We calculated the transverse speed of sound, elastic constant C11 and elastic constant C12 of 14 crystals of space group P3m1 with PET-MAD-S 1.6 in UPET 0.3.1. The table reports the results.

| crystal | transverse speed of sound (km/s) | C11 (GPa) | C12 (GPa) |
|---|---|---|---|
| GaBP2 | 4.64 | 212.9 | 56.65 |
| Ge5SnTeSe5 | 1.92 | 78.6 | 20.35 |
| CdHg2Se3 | 1.38 | 69.5 | 37.94 |
| Mg2Hg4Se3S3 | 1.56 | 70.6 | 43.41 |
| Al3Ga3Sb5P | 2.62 | 101.0 | 34.06 |
| Hf2VCN2 | 3.66 | 434.5 | 142.63 |
| MgCdHgSe3 | 1.66 | 73.1 | 37.87 |
| TaMo2CN2 | 3.85 | 472.1 | 167.49 |
| Ti2AlPt | 1.90 | 144.5 | 125.36 |
| Ta2NbSiC4 | 3.24 | 334.0 | 129.71 |
| MgBeCd2Te4 | 1.71 | 58.7 | 30.60 |
| Al2In4As3N3 | 2.36 | 118.0 | 67.22 |
| ZnCdHgS3 | 1.81 | 85.8 | 47.18 |
| TiAl2Cu | 2.82 | 128.8 | 84.51 |

The elastic constant C11 ranges from 58.7 GPa for MgBeCd2Te4 to 472.1 GPa for TaMo2CN2. On the whole, the crystals with the higher transverse speed of sound are also those with the higher elastic constant C11. Compare Al3Ga3Sb5P with Ti2AlPt. The transverse speed of sound is 2.62 km/s for Al3Ga3Sb5P and 1.90 km/s for Ti2AlPt. The elastic constant C11, however, is 101.0 GPa for Al3Ga3Sb5P and 144.5 GPa for Ti2AlPt, so it is lower for Al3Ga3Sb5P. The tendency also fails for GaBP2 and Hf2VCN2. The transverse speed of sound is higher for GaBP2 (4.64 km/s) than for Hf2VCN2 (3.66 km/s). The elastic constant C11, by contrast, is lower for GaBP2 (212.9 GPa) than for Hf2VCN2 (434.5 GPa). For the 3 crystals that contain carbon, the mean elastic constant C11 is 413.5 GPa. It is 103.8 GPa for all other crystals. A calculation of this kind does not prove that a crystal can be made. Some of the crystals here exist only on paper.